**A table of elastic constant C33 and Poisson's ratio for crystals that contain phosphorus**

We used UPET 0.3.1 with PET-OMat-S to calculate the elastic constant C33 and Poisson's ratio of 17 crystals that contain phosphorus. The table shows what came out.

| crystal | structure | C33 (GPa) | Poisson's ratio |
|---|---|---|---|
| Ga4Sb2PN | R3m | 120 | 0.4049 |
| Ta2NbP3 | P-6 | 276 | 0.3910 |
| Li2P2C | I4/mmm | 31 | 0.3841 |
| Mn3Pd3AsP2 | P-6 | 126 | 0.3773 |
| Ru4SbP | P4mm | 359 | 0.3607 |
| LaEuP2O8 | I-4m2 | 276 | 0.3262 |
| Mn2Cu2AsP | P4mm | 201 | 0.3224 |
| Li2GaPTe | P4/mmm | 59 | 0.3190 |
| MgSiP2 | I-42d | 75 | 0.2948 |
| CdSnP2 | I-42d | 79 | 0.2735 |
| NiMoP2 | P-3m1 | 341 | 0.2709 |
| Ba2PI | R-3m | 34 | 0.2691 |
| GaInP2 | P3m1 | 146 | 0.2608 |
| K4SnP2 | R-3m | 20 | 0.2587 |
| CaHfPN | R3m | 213 | 0.2507 |
| WP | WC type | 542 | 0.2411 |
| Ga3B2P5 | R3m | 235 | 0.2350 |

Comparing the elastic constant C33 with the Poisson's ratio does not show a clear pattern for these crystals. The highest elastic constant C33 we found belongs to WP, at 542 GPa. The lowest belongs to K4SnP2, at 20 GPa.